# A table of Debye temperature and shear modulus for crystals of space group Cmcm

This table covers 9 crystals of space group Cmcm. The Debye temperature and shear modulus shown for each were computed with PET-OMat-S+D3(BJ), and the runs were done in UPET.

| crystal | elastic Debye temperature (K) | shear modulus (GPa) |
|---|---|---|
| BaSe3 | 131.76 | 7.5 |
| SrBiClO2 | 226.14 | 20.6 |
| SrBiIO2 | 226.83 | 25.2 |
| SrBiBrO2 | 256.44 | 29.8 |
| MgVO3 | 457.25 | 31.3 |
| CrSbO4 | 387.00 | 38.4 |
| NbCrO4 | 498.79 | 56.3 |
| CrAsO4 | 548.37 | 64.5 |
| YScInN3 | 592.58 | 110.8 |

Of all the crystals listed, YScInN3 has the highest shear modulus (110.8 GPa) and BaSe3 the lowest (7.5 GPa). The shear modulus and the Debye temperature tend to move in the same direction here, so crystals with a higher shear modulus generally have a higher Debye temperature.

Compare CrSbO4 and MgVO3. The shear modulus is higher for CrSbO4 (38.4 GPa against 31.3 GPa), but the Debye temperature of CrSbO4 is lower (387.00 K against 457.25 K), contrary to the trend. Taking only the 3 crystals that contain strontium, the mean shear modulus is 25.2 GPa. The remaining crystals average 51.5 GPa.